The following entries cover 6 crystals of space group C2/m. Their densities of states near the Fermi level are calculated values, obtained with PBEsol+SOC in VASP 6.6.1. Before these calculations, the structures were relaxed with PBEsol. Unlike the other columns, the mean atomic mass comes from the formula rather than from the calculations.

| crystal | DOS within 0.2 eV of the Fermi level (states/eV per atom) | mean atomic mass (u) |
|---|---|---|
| InCu2 | 0.2 | 80.64 |
| SiGeSn | 0.1 | 73.14 |
| Cr2CoSe4 | 0.5 | 68.40 |
| Nb2Co7 | 1.5 | 66.48 |
| CeCO | 1.6 | 56.04 |
| FeCo3Si2 | 0.9 | 48.14 |

As a rule, though not without exceptions, the crystals whose density of states near the Fermi level is higher have the lower mean atomic mass. Compared with SiGeSn, InCu2 has the higher density of states near the Fermi level (0.2 states/eV per atom against 0.1 states/eV per atom) and yet the higher mean atomic mass (80.64 u against 73.14 u). At one end of the range stands CeCO, with a density of states near the Fermi level of 1.6 states/eV per atom. At the other stands SiGeSn, with 0.1 states/eV per atom.